Calculated ionisation energy and band gap for films with (10-10) faces

For 11 films with (10-10) faces, the ionisation energy and band gap were calculated with PBE in VASP, and the results are collected below.

| crystal | crystal structure | film | ionisation energy (eV) | band gap (eV) |
|---|---|---|---|---|
| PbS(10-10) | P6_3mc | 7.1 Å | 5.04 | 0.9 |
| MgZnO2(10-10) | R-3m | 3.5 Å | 5.50 | 1.4 |
| InAs(10-10) | wurtzite | 15.1 Å | 4.85 | 0.3 |
| Pb6SeS5(10-10) | P-3m1 | 3.7 Å | 4.52 | 1.0 |
| Al2GaB3P3N3(10-10) | P31m | 14.3 Å | 4.88 | 1.3 |
| LiCl(10-10) | wurtzite | 13.6 Å | 7.48 | 5.8 |
| AlSb(10-10) | wurtzite | 7.6 Å | 4.91 | 1.1 |
| LaCl3(10-10) | P6_3/m | 13.2 Å | 7.69 | 3.7 |
| Ga6Sb3AsP2(10-10) | P31m | 12.5 Å | 4.64 | 0.6 |
| SnPb2Te2Se(10-10) | P-3m1 | 11.8 Å | 4.42 | 0.4 |
| ZnHgSe2(10-10) | P6_3mc | 7.3 Å | 5.42 | 0.7 |

The highest ionisation energy belongs to LaCl3(10-10) (7.69 eV) and the lowest to SnPb2Te2Se(10-10) (4.42 eV). The band gap and the ionisation energy largely go together: a larger band gap usually comes with a higher ionisation energy.

Al2GaB3P3N3(10-10) and ZnHgSe2(10-10) provide a counterexample. The band gap of Al2GaB3P3N3(10-10) is larger (1.3 eV against 0.7 eV), but the ionisation energy of Al2GaB3P3N3(10-10) is lower (4.88 eV against 5.42 eV). A mean ionisation energy of 4.66 eV belongs to the 3 crystals that contain lead, and one of 5.67 eV to all the others.